Ran 19 films with (11-20) faces in SevenNet with SevenNet-l3i5. The table lists the resulting surface energy and mean nearest-neighbour distance.

```
crystal             crystal structure    film  surface energy (J/m²)  mean nearest-neighbour distance (Å)
NbSiC2(11-20)                     R3m   6.4 Å                   1.72                               1.9003
VN(11-20)                     WC type   6.8 Å                   2.97                               1.9927
YScO3(11-20)                      R3c   8.3 Å                   1.17                               2.0966
HfWC(11-20)                      P3m1   7.8 Å                   2.92                               2.1143
TaNbCN(11-20)                     R3m   9.4 Å                   2.20                               2.1279
WC(11-20)                     WC type  10.2 Å                   4.89                               2.1451
TiTaAlC(11-20)                  P-3m1   6.2 Å                   2.21                               2.2442
Y2C(11-20)                       R-3m  10.7 Å                   1.05                               2.3394
Al4AsP3(11-20)                    R3m   7.8 Å                   0.83                               2.3644
Al2AsP(11-20)                    P3m1   7.9 Å                   0.73                               2.3729
Zr2Co2SbP(11-20)                  R3m   4.2 Å                   1.47                               2.4026
Al2Ga3As3P2(11-20)                R3m   8.0 Å                   0.66                               2.4030
MoP(11-20)                    WC type  11.2 Å                   1.70                               2.4228
CoNiPt(11-20)                    P3m1   6.6 Å                   1.93                               2.4286
Al4GaSb3P2(11-20)                 R3m   8.3 Å                   0.49                               2.5095
GaInSbP(11-20)                    R3m   8.4 Å                   0.24                               2.5295
TaInSe2(11-20)                  P-6m2   5.1 Å                   0.66                               2.6945
SrAu2(11-20)                   P6/mmm   9.6 Å                   0.55                               2.9640
Lu(11-20)                         hcp  10.5 Å                   0.77                               3.3771
```

Trend: higher surface energy, smaller mean nearest-neighbour distance. It holds for most rows, not all. Not all pairs follow. For WC(11-20), surface energy is 4.89 J/m² and mean nearest-neighbour distance is 2.1451 Å. For NbSiC2(11-20), surface energy is 1.72 J/m² and mean nearest-neighbour distance is 1.9003 Å. So the higher surface energy comes with the larger mean nearest-neighbour distance here.